### Crystals of space group Cmcm that contain oxygen, calculated volume per atom and maximum zone-centre phonon frequency without LO shift

Each row gives volume per atom and maximum zone-centre phonon frequency without LO shift for one of 18 crystals of space group Cmcm that contain oxygen. The values come from r2SCAN calculations in the unnamed plane-wave code.

| crystal | volume per atom (Å³) | max. phonon at Γ, no LO shift (cm⁻¹) |
|---|---|---|
| BaCaSO | 23.6 | 588.58 |
| BaCdSO | 21.8 | 563.16 |
| BaMgSO | 20.5 | 670.74 |
| BaZnSO | 19.5 | 608.75 |
| Ba2SrO3 | 19.3 | 449.54 |
| K2CrO4 | 17.7 | 964.00 |
| Na2WO4 | 15.0 | 955.00 |
| Na2MoO4 | 14.9 | 926.94 |
| Zr3N2O3 | 14.3 | 708.15 |
| CdSeO4 | 14.3 | 933.39 |
| CrAg2O4 | 13.8 | 882.76 |
| CaSO4 | 12.7 | 1151.66 |
| MnSO4 | 12.1 | 1232.88 |
| Ti3N2O3 | 11.4 | 742.22 |
| CoSO4 | 11.1 | 1217.60 |
| LiH2ClO | 11.1 | 3521.05 |
| Li2CrO4 | 10.7 | 971.35 |
| MgSiO3 | 8.1 | 828.22 |

A higher maximum zone-centre phonon frequency without LO shift tends to go with a smaller volume per atom. This is a tendency, not a strict rule. The tendency does not hold for K2CrO4 and Ti3N2O3. Here K2CrO4 has the higher maximum zone-centre phonon frequency without LO shift, 964.00 cm⁻¹ against 742.22 cm⁻¹, but a larger volume per atom, 17.7 Å³ against 11.4 Å³. Another case is CaSO4 compared with MgSiO3. CaSO4 has the higher maximum zone-centre phonon frequency without LO shift of the two, 1151.66 cm⁻¹, while MgSiO3 has 828.22 cm⁻¹. However, the volume per atom of CaSO4 is 12.7 Å³, which is larger than the value for MgSiO3, 8.1 Å³. K2CrO4 and Li2CrO4 are close in maximum zone-centre phonon frequency without LO shift (964.00 cm⁻¹, 971.35 cm⁻¹) but not in volume per atom (17.7 Å³, 10.7 Å³).